The table lists 8 films that contain oxygen with their ionisation energy, band gap and electron affinity, all calculated with LAK in VASP. The crystal structures were relaxed beforehand with r2SCAN, a different method from the one used for these values.

| crystal | crystal structure | film | ionisation energy (eV) | band gap (eV) | electron affinity (eV) |
|---|---|---|---|---|---|
| Nb2O5(110) | C2/m | 7.3 Å | 7.1 | 3.22 | 3.88 |
| SnO2(001) | Pbcn | 7.9 Å | 7.5 | 1.17 | 6.37 |
| AlPO4(110) | C222_1 | 10.2 Å | 8.5 | 5.91 | 2.61 |
| HfSnO4(110) | I4_1md | 7.2 Å | 8.2 | 2.99 | 5.16 |
| Li2GeO3(100) | Cmc2_1 | 9.7 Å | 6.6 | 4.62 | 1.94 |
| TiO2(001) | C2/m | 12.5 Å | 7.3 | 3.12 | 4.16 |
| In2O3(0001) | R-3c | 9.7 Å | 6.6 | 2.09 | 4.52 |
| LuOF(0001) | R-3m | 6.2 Å | 6.8 | 4.75 | 2.09 |

On the whole, the electron affinity falls as the band gap rises: where the band gap is larger, the electron affinity tends to be smaller. AlPO4(110) and Li2GeO3(100) go the other way. Although the band gap of AlPO4(110) is larger (5.91 eV versus 4.62 eV), its electron affinity of 2.61 eV is larger than the 1.94 eV found for Li2GeO3(100). Of the crystals in the table, SnO2(001) has the largest electron affinity, 6.37 eV, and Li2GeO3(100) the smallest, 1.94 eV.